## Crystals of space group P-4m2 that contain phosphorus compared by lattice parameter a, band gap and density

Calculated with SCAN in VASP 6.6.1, the lattice parameter a, band gap and density of 10 crystals of space group P-4m2 that contain phosphorus are collected in the table below. The column for mean atomic mass follows from each formula and is not an output of the calculations.

```
crystal  mean atomic mass (u)  a (Å)  band gap (eV)  density (g/cm³)
In2PN                    68.7  3.862            0.0             5.66
AlIn5P6                  65.6  4.114            1.3             4.43
InAuP2                   93.4  4.416            0.0             7.03
In2SbP                   95.6  4.375            0.0             5.32
Ga2SbP                   73.0  4.089            0.3             5.00
Ga2AsP                   61.3  3.929            1.4             4.75
GaAlP2                   39.7  3.863            1.9             3.24
Ga3InP4                  56.0  3.918            1.7             4.33
GaInP2                   61.6  3.986            1.3             4.50
Ga2PN                    46.1  3.535            0.0             4.95
```

Lattice parameter a ranges from 3.535 Å for Ga2PN up to 4.416 Å for InAuP2. Where mean atomic mass is higher, lattice parameter a is usually larger too.

Compare In2PN with Ga2AsP. The mean atomic mass of In2PN is higher (68.7 u against 61.3 u), yet its lattice parameter a (3.862 Å) is smaller than that of Ga2AsP (3.929 Å). Splitting the table, the 6 crystals that contain gallium average 3.887 Å in lattice parameter a, while the remaining ones average 4.192 Å.